# Calculated lattice parameter c and mean nearest-neighbour distance of crystals with the wurtzite structure

Each row of the table below is one of 15 crystals with the wurtzite structure. The columns give the lattice parameter c and mean nearest-neighbour distance, which we calculated with PBE in CP2K.

\begin{tabular}{lrr}
\hline
crystal & c (Å) & mean nearest-neighbour distance (Å) \\
\hline
MgO & 5.1514 & 2.011 \\
InBi & 7.9472 & 2.968 \\
ZnTe & 7.1998 & 2.684 \\
GePb & 7.4841 & 2.787 \\
PtSi & 7.0049 & 2.346 \\
LiCl & 6.2532 & 2.384 \\
NbP & 7.6372 & 2.420 \\
GeC & 5.3653 & 1.998 \\
LiBr & 6.7459 & 2.562 \\
HgSe & 7.2615 & 2.716 \\
SiSn & 7.0714 & 2.634 \\
GaSb & 7.2422 & 2.697 \\
WAs & 8.9007 & 2.560 \\
NbN & 6.0252 & 1.986 \\
CdO & 5.8316 & 2.232 \\
\hline
\end{tabular}

Looking down the mean nearest-neighbour distance column, we found the largest value for InBi (2.968 Å) and the smallest for NbN (1.986 Å). Next we compared the lattice parameter c with the mean nearest-neighbour distance. Crystals with a larger lattice parameter c mostly had a larger mean nearest-neighbour distance as well, though not in every case. The trend breaks for NbP and ZnTe. Although the lattice parameter c of NbP is larger (7.6372 Å, compared with 7.1998 Å for ZnTe), the mean nearest-neighbour distance of NbP is smaller (2.420 Å, compared with 2.684 Å).